### Formation energy, density and mean nearest-neighbour distance for a set of crystals of space group Cm that contain tin

The following values of formation energy, density and mean nearest-neighbour distance were computed for 7 crystals of space group Cm that contain tin. All calculations were performed with WC in SIESTA.

| crystal | formation energy (eV/atom) | density (g/cm³) | mean nearest-neighbour distance (Å) |
|---|---|---|---|
| GeSn4Pb7 | 0.235 | 7.24 | 2.869 |
| Sn2Sb2Se5 | -0.330 | 5.72 | 2.810 |
| Ni3AgSn2Sb | -0.084 | 8.90 | 2.539 |
| SiGe2Sn | 0.052 | 4.83 | 2.474 |
| Si7GeSn4 | 0.162 | 4.10 | 2.470 |
| Si5Ge6Sn | 0.040 | 4.21 | 2.426 |
| Si3Ge2SnC2 | 0.290 | 4.75 | 2.089 |

On the whole, a higher density is accompanied by a larger mean nearest-neighbour distance, though some exceptions occur. The trend does not hold for Si3Ge2SnC2 and Si7GeSn4: although Si3Ge2SnC2 has the higher density of the two (4.75 g/cm³ against 4.10 g/cm³), its mean nearest-neighbour distance of 2.089 Å is smaller than the 2.470 Å of Si7GeSn4.